## Table of maximum atomic spin moment and density of states near the Fermi level for films with (111) faces

The table lists the maximum atomic spin moment and density of states near the Fermi level of 11 films with (111) faces. All values were calculated with LDA (VWN) in FLEUR. All calculations start from structures that had been relaxed with PBE.

| crystal | crystal structure | film | max. spin moment of an atom (μB) | DOS within 0.2 eV of the Fermi level (states/eV per atom) |
|---|---|---|---|---|
| Ni(111) | fcc | 6.1 Å | 0.71 | 2.039 |
| VPt3(111) | Cu3Au type | 9.0 Å | 1.04 | 1.243 |
| Co(111) | – | 14 Å, Co at the surface | 1.75 | 1.151 |
| Co5Rh2(111) | – | 14 Å, Rh at the surface | 1.79 | 1.351 |
| Co5Pt2(111) | – | 14 Å, Pt at the surface | 1.81 | 1.093 |
| CoPd3(111) | Cu3Au type | 4.5 Å | 2.18 | 1.643 |
| Fe(111) | bcc | 12.2 Å | 2.74 | 1.238 |
| VAg3(111) | Cu3Au type | 9.5 Å | 2.77 | 1.015 |
| Fe5Ni9Pd6(111) | – | 10 Å, Pd at the surface | 2.96 | 0.853 |
| FePd3(111) | Cu3Au type | 6.7 Å | 3.31 | 1.027 |
| MnPt3(111) | Cu3Au type | 9.1 Å | 3.94 | 1.048 |

The maximum atomic spin moment is largest for MnPt3(111), with 3.94 μB. It is smallest for Ni(111), with 0.71 μB. The density of states near the Fermi level tends to fall as the maximum atomic spin moment rises. Some crystals do not follow this. CoPd3(111) has a larger maximum atomic spin moment than Co(111), at 2.18 μB against 1.75 μB. Yet its density of states near the Fermi level is higher, at 1.643 states/eV per atom against 1.151 states/eV per atom. Split the table into the 3 crystals that contain iron and the rest. The mean maximum atomic spin moment is 3.00 μB for the first group and 2.00 μB for the second.